## Crystals of space group P6_3/mmc and their calculated density and density of states near the Fermi level

Listed here are 15 crystals of space group P6_3/mmc with their density and density of states near the Fermi level, calculated at the PW91 level using SIESTA.

\begin{tabular}{lrr}
\hline
crystal & density (g/cm³) & DOS within 0.2 eV of the Fermi level (states/eV per atom) \\
\hline
Ir & 21.8 & 1.08 \\
Zr2SnC & 7.1 & 0.40 \\
InAu2 & 14.4 & 0.28 \\
Nb2SnC & 8.1 & 0.45 \\
Co & 9.0 & 0.91 \\
Ti2AlN & 4.3 & 0.48 \\
MnInO3 & 6.0 & 0.13 \\
Li2MgSb & 2.9 & 0.47 \\
GaCu3 & 8.5 & 0.29 \\
InCoO3 & 6.4 & 0.62 \\
ZrCuPb & 10.0 & 0.40 \\
Ca & 1.6 & 1.20 \\
InCu2 & 8.7 & 0.22 \\
Ni2Ge & 8.8 & 0.65 \\
Pd & 11.5 & 2.25 \\
\hline
\end{tabular}

Among these crystals, the density reaches its maximum of 21.8 g/cm³ for Ir and its minimum of 1.6 g/cm³ for Ca. Sorting the crystals by density of states near the Fermi level does not bring their densities into any recognizable pattern.